Screening of point defects in crystals that contain aluminium: change in volume per atom and distance to the site's neighbours

The table below lists the change in volume per atom and distance to the site's neighbours of 10 point defects in crystals that contain aluminium, calculated with PBEsol in VASP 6.6.1.

```
crystal	crystal structure	defect	change in volume (%)	mean distance to neighbours (Å)
Al5InN6	P3m1	Mg-doped, cell of 48 atoms	-1.2	2.0187
Al2Se3	R3	P-doped, cell of 40 atoms	-0.9	2.3960
Al3GaAs2P2	Pm	12.5% Si	0.1	2.4156
AlInSbAs	Pmm2	Si-doped, cell of 32 atoms	0.2	2.5503
LaAlSi	I4_1md	Ge-doped, cell of 30 atoms	0.2	2.4752
BaAl9Fe2	P6/mmm	16.7% Cu	0.6	2.5165
AlGaAg2Te4	I-4	Ge-doped, cell of 32 atoms	0.9	2.7359
Al2Ga2In3As7	R3m	4.76% Te	1.7	2.7774
AlGa2Sb2As	P3m1	Sn-doped, cell of 24 atoms	2.3	2.7580
AlGa3SbAs3	Amm2	Pb-doped, cell of 32 atoms	2.7	2.7826
```

Pb-doped AlGa3SbAs3 shows the largest change in volume per atom in the set, 2.7 %, while the smallest change in volume per atom, −1.2 %, is found for Mg-doped Al5InN6. In the majority of cases, the crystals of larger change in volume per atom are also those of larger distance to the site's neighbours. One departure from the trend concerns BaAl9Fe2 with 16.7% Cu and Si-doped AlInSbAs. With 0.6 % against 0.2 %, BaAl9Fe2 with 16.7% Cu has the larger change in volume per atom, but its distance to the site's neighbours (2.5165 Å) is smaller than that of Si-doped AlInSbAs (2.5503 Å).